### Bulk modulus, Poisson's ratio and volume per atom of selected crystals of space group P4/mmm that contain cobalt

Using EAM within LAMMPS 22 Jul 2025, we calculated the bulk modulus, Poisson's ratio and volume per atom of 17 crystals of space group P4/mmm that contain cobalt. The results are collected in the table. Unlike the other columns, the mean atomic mass is determined by the formula alone and not by the calculations.

```
crystal,mean atomic mass (u),bulk modulus (GPa),Poisson's ratio,volume per atom (Å³)
Al5Co,32.3,81.73,0.3192,15.658
TiTaCo2,86.7,144.86,0.3587,14.030
Fe4CoNi5,57.6,146.89,0.3253,11.254
Co2NiCu,60.0,168.25,0.3201,11.230
FeCoNiPt,92.1,177.73,0.3729,11.863
Fe4CoPd5,81.4,178.30,0.3559,13.321
Fe4Co5Ni,57.7,179.33,0.3503,11.321
Fe9CoPd2,64.5,181.07,0.3264,12.064
Fe8Co7Pd,60.4,183.88,0.3446,11.582
Co6PdPt,81.9,186.22,0.3603,12.065
TaCo6Mo,78.8,186.43,0.3661,12.295
Co7Pd6Pt,89.0,195.57,0.3519,13.124
Fe6CoPt,73.6,209.68,0.3208,11.496
Co2PdPt,104.8,210.46,0.3576,12.995
Fe3Co4Pt,74.8,215.81,0.3411,11.383
Fe4CoPt5,125.8,217.28,0.3748,12.847
FeCo6Pt7,126.8,232.27,0.3718,12.871
```

- Among the crystals considered, Fe4CoPt5 has the highest Poisson's ratio (0.3748), while Al5Co has the lowest (0.3192).
- Crystals with a higher mean atomic mass tend to have a higher Poisson's ratio.
- One departure from the trend concerns Co7Pd6Pt and TaCo6Mo: the mean atomic mass of Co7Pd6Pt is higher (89.0 u versus 78.8 u), yet its Poisson's ratio (0.3519) is lower than that of TaCo6Mo (0.3661).